# Table of band gap, volume per atom, minimum optical phonon frequency and maximum zone-centre phonon frequency without LO shift for crystals of space group I-42m

The table below lists band gap, volume per atom, minimum optical phonon frequency and maximum zone-centre phonon frequency without LO shift for 8 crystals of space group I-42m, calculated with PBE in CP2K 2026.2.

```
crystal,band gap (eV),volume per atom (Å³),min. optical phonon at Γ (cm⁻¹),"max. phonon at Γ, no LO shift (cm⁻¹)"
CaTi2PbO6,1.82,12.098,-163,772.81
NiSi3P4,0.29,17.704,144,492.90
Al4As3P,1.57,22.948,107,395.55
Al4SbAs2P,1.25,24.398,91,394.28
CrCu2SnS4,0.00,20.983,56,359.92
Ga4SbAs2P,0.16,24.638,75,329.38
ZrZnCu2Se4,0.72,23.996,37,253.75
HfZnCu2Se4,0.89,23.766,38,227.77
```

Of all entries, Ga4SbAs2P shows the largest volume per atom and CaTi2PbO6 the smallest: 24.638 Å³ against 12.098 Å³. Maximum zone-centre phonon frequency without LO shift generally runs against volume per atom: crystals whose volume per atom is larger mostly have a lower maximum zone-centre phonon frequency without LO shift. An exception: Al4SbAs2P has a volume per atom of 24.398 Å³ against 23.766 Å³ for HfZnCu2Se4, so the larger value, but a maximum zone-centre phonon frequency without LO shift of 394.28 cm⁻¹ against 227.77 cm⁻¹, which is higher. The 3 entries that contain arsenic have an average volume per atom of 23.995 Å³, compared with 19.709 Å³ for all other entries. Where a phonon frequency in the table is negative, the mode is imaginary, and the structure is unstable in this form. Calculations like these say nothing about whether every crystal here can be made, and some are known only on paper.